Computed formation energy, density and lattice parameter a of crystals of space group P4/nmm that contain germanium

We calculated the formation energy, density and lattice parameter a of 10 crystals of space group P4/nmm that contain germanium with PBEsol in the unnamed code, and the table collects the results. Only the mean atomic mass is taken from the formula. The other values are calculated.

```
crystal	formation energy (eV/atom)	density (g/cm³)	mean atomic mass (u)	a (Å)
KAlGe	-0.22	3.1	46	4.2721
NaAlGe	-0.20	3.2	41	4.1451
LiAlGe	-0.24	3.3	36	4.0160
NaZnGe	-0.09	4.5	54	3.9818
BaMgGe	-0.58	4.7	78	4.6234
CaNiGe	-0.58	5.1	57	4.1283
ZrCoGe2	-0.63	7.8	74	3.7677
CoPd2IrGe2	-0.27	11.7	102	3.7264
Pd2PtIrGe2	-0.37	13.3	124	3.8279
NiPtGe	-0.42	13.5	109	3.6189
```

The largest lattice parameter a belongs to BaMgGe, at 4.6234 Å. The smallest belongs to NiPtGe, at 3.6189 Å. The lattice parameter a and the density tend to move in opposite directions: a larger lattice parameter a usually means a lower density. BaMgGe and NaAlGe go against this tendency: BaMgGe has the larger lattice parameter a (4.6234 Å against 4.1451 Å), yet its density, 4.7 g/cm³, is higher than that of NaAlGe, 3.2 g/cm³.